We calculate product of resistivity and mean free path, formation energy and Drude plasma energy for 6 crystals that contain aluminium with PBE, running VASP, and list the results below.

```
crystal,structure,resistivity × mean free path (×10⁻¹⁶ Ω m²),formation energy (eV/atom),Drude plasma energy (eV)
AlCuIr,half-Heusler,14.016,0.02,4.553
AlCoCu2,R3m,11.568,-0.02,5.132
Ti2AlAg,P4/mmm,8.972,-0.19,4.134
Mn3AlC,Pm-3m,11.646,-0.24,3.378
Al2FeCo3,P-3m1,17.928,-0.43,3.792
Al2CoIr,P4/mmm,19.228,-0.78,4.056
```

The formation energy is highest for AlCuIr (0.02 eV/atom) and lowest for Al2CoIr (-0.78 eV/atom). We see a general tendency for a higher formation energy to go with a higher Drude plasma energy. Mn3AlC and Al2CoIr do not fit the tendency. With the higher formation energy (-0.24 eV/atom against -0.78 eV/atom), Mn3AlC still has the lower Drude plasma energy (3.378 eV against 4.056 eV).